Calculated density of states near the Fermi level and surface energy of films that contain titanium

We calculated the density of states near the Fermi level and surface energy of 11 films that contain titanium with PBEsol in VASP, and the table summarizes the results.

```
crystal          crystal structure   film  DOS within 0.2 eV of the Fermi level (states/eV per atom)  surface energy (J/m²)
Ti2TaWN2(110)                 P4mm  6.5 Å                                                      0.813                   1.84
TiW4(110)                     C2/m  8.4 Å                                                      0.836                   3.71
TiAl3(100)                  I4/mmm  7.6 Å                                                      0.741                   1.99
Hf4TiN5(110)                I4/mmm  8.9 Å                                                      0.442                   1.73
TiGa3(100)                  I4/mmm  5.6 Å                                                      0.836                   1.69
TiPtSi2(100)                Pmn2_1  7.1 Å                                                      0.699                   1.92
TiTaCo2Si2(100)             Pmn2_1  5.5 Å                                                      0.912                   3.05
ZrTiS2(110)                   P4mm  9.8 Å                                                      0.731                   0.63
TiCd(100)                   P4/nmm  5.7 Å                                                      1.222                   1.41
Ti2N(100)                   rutile  4.9 Å                                                      1.498                   2.93
TiMoN(11-20)                  P3m1  6.0 Å                                                      0.672                   2.90
```

In this table there is no clear relation between the surface energy and the density of states near the Fermi level. Ti2N(100) and TiMoN(11-20) have nearly the same surface energy (2.93 J/m² and 2.90 J/m²) but clearly different densities of states near the Fermi level: 1.498 states/eV per atom and 0.672 states/eV per atom.